We calculated the work function and density of states near the Fermi level of 15 films that contain niobium with PBE as implemented in CP2K, and the table that follows reports the values obtained. The structures used here were not relaxed in the present calculations but had previously been relaxed with PBEsol.

| crystal | crystal structure | film | work function (eV) | DOS within 0.2 eV of the Fermi level (states/eV per atom) |
|---|---|---|---|---|
| NbSi2B(11-20) | R3m | 6.2 Å | 3.894 | 0.27 |
| TaNb2C3(10-10) | P-3m1 | 8.2 Å | 4.128 | 0.37 |
| TaNbSe8(100) | P422 | 11.8 Å | 5.273 | 0.40 |
| NbAl2Ru(100) | I-4m2 | 7.9 Å | 4.419 | 0.41 |
| HfNbCN(11-20) | R3m | 4.8 Å | 3.719 | 0.42 |
| NbAl2Ru3(010) | Cmmm | 19.1 Å | 4.731 | 0.44 |
| NbW2MoSi8(010) | Cmmm | 7.9 Å | 4.459 | 0.51 |
| Nb2CN(110) | P4/mmm | 6.6 Å | 3.405 | 0.53 |
| Nb4C3(11-20) | R3m | 4.7 Å | 3.760 | 0.65 |
| NbSn2(010) | Fddd | 4.9 Å | 4.088 | 0.67 |
| Ta2Nb2C3(11-20) | R3m | 6.2 Å | 3.860 | 0.70 |
| NbAl2Ni(100) | I-4m2 | 5.7 Å | 4.379 | 0.73 |
| TaNb3Mo2(11-20) | P-3m1 | 6.8 Å | 4.682 | 1.01 |
| NbW(100) | Cmmm | 4.8 Å | 3.726 | 1.37 |
| Zr3Nb2(0001) | – | 13 Å, Nb at the surface | 4.419 | 1.74 |

Comparing the density of states near the Fermi level with the work function, we find no consistent pattern in these data. The density of states near the Fermi level spans a range from 0.27 states/eV per atom for NbSi2B(11-20) up to 1.74 states/eV per atom for Zr3Nb2(0001).